**Density, mean nearest-neighbour distance and effective hole mass of crystals that contain hydrogen**

Below are 11 crystals that contain hydrogen. For each, density, mean nearest-neighbour distance and effective hole mass were computed with rVV10 in the unnamed code.

\begin{tabular}{lrrrr}
\hline
crystal & structure & density (g/cm³) & mean nearest-neighbour distance (Å) & hole mass (mₑ) \\
\hline
H4C8N & P-1 & 1.4 & 1.178 & 2.945 \\
TeH6C8 & P2\_1 & 2.2 & 1.233 & 2.850 \\
LiCoH4O4 & P-1 & 3.1 & 1.193 & 5.617 \\
H4CN2O & P-42\_1m & 1.4 & 1.086 & 4.758 \\
PH2SeC8F3 & P-1 & 2.3 & 1.363 & 2.326 \\
H27SeC17 & P-1 & 1.4 & 1.139 & 2.782 \\
ZnSi2H6 & P2\_1/c & 1.8 & 1.600 & 1.418 \\
TeH4CN2 & Pnma & 2.6 & 1.204 & 1.642 \\
PTeH2C8F3 & P-1 & 2.6 & 1.377 & 1.383 \\
TeH4CN2 & P2\_12\_12 & 2.5 & 1.201 & 0.862 \\
H4CSN2 & P2\_1/c & 1.4 & 1.153 & 3.060 \\
\hline
\end{tabular}

Effective hole mass and mean nearest-neighbour distance run in opposite directions, as a rule. A larger effective hole mass mostly comes with a smaller mean nearest-neighbour distance. LiCoH4O4 and H27SeC17 go against this. LiCoH4O4 has the larger effective hole mass (5.617 mₑ against 2.782 mₑ) but the larger mean nearest-neighbour distance (1.193 Å against 1.139 Å). The crystals that contain tellurium, 4 of them, have a mean effective hole mass of 1.684 mₑ. For those that do not, it is 3.272 mₑ.